# Sheets that contain tellurium: mean nearest-neighbour distance and electron affinity

This table covers 9 sheets that contain tellurium. For each one it gives the mean nearest-neighbour distance and electron affinity. We calculated these with r2SCAN+D3(BJ)-ATM, using the unnamed code.

<table>
<tr><th>crystal</th><th>form</th><th>mean nearest-neighbour distance (Å)</th><th>electron affinity (eV)</th></tr>
<tr><td>HfTeS</td><td>single layer</td><td>2.659</td><td>4.594</td></tr>
<tr><td>HfTeSe</td><td>single layer</td><td>2.742</td><td>4.720</td></tr>
<tr><td>CdMoTeO6</td><td>single layer</td><td>1.860</td><td>4.684</td></tr>
<tr><td>GaTeCl</td><td>3 layers</td><td>2.331</td><td>4.212</td></tr>
<tr><td>ScSbTe3</td><td>3 layers</td><td>2.920</td><td>4.850</td></tr>
<tr><td>GeSbTe3</td><td>2 layers</td><td>2.655</td><td>4.201</td></tr>
<tr><td>GeBiTe3</td><td>2 layers</td><td>2.668</td><td>4.239</td></tr>
<tr><td>Y2Te2Se</td><td>parallel, Te over Y</td><td>2.975</td><td>4.907</td></tr>
<tr><td>ZrTeSe</td><td>single layer</td><td>2.762</td><td>4.900</td></tr>
</table>

- The mean nearest-neighbour distance is largest for Y2Te2Se, at 2.975 Å. It is smallest for CdMoTeO6, at 1.860 Å.
- There is a trend in the table. Crystals with a larger mean nearest-neighbour distance tend to have a larger electron affinity.
- The trend does not hold for GeSbTe3 and CdMoTeO6. GeSbTe3 has a mean nearest-neighbour distance of 2.655 Å and CdMoTeO6 one of 1.860 Å. Still, the electron affinity of GeSbTe3 is smaller: 4.201 eV against 4.684 eV.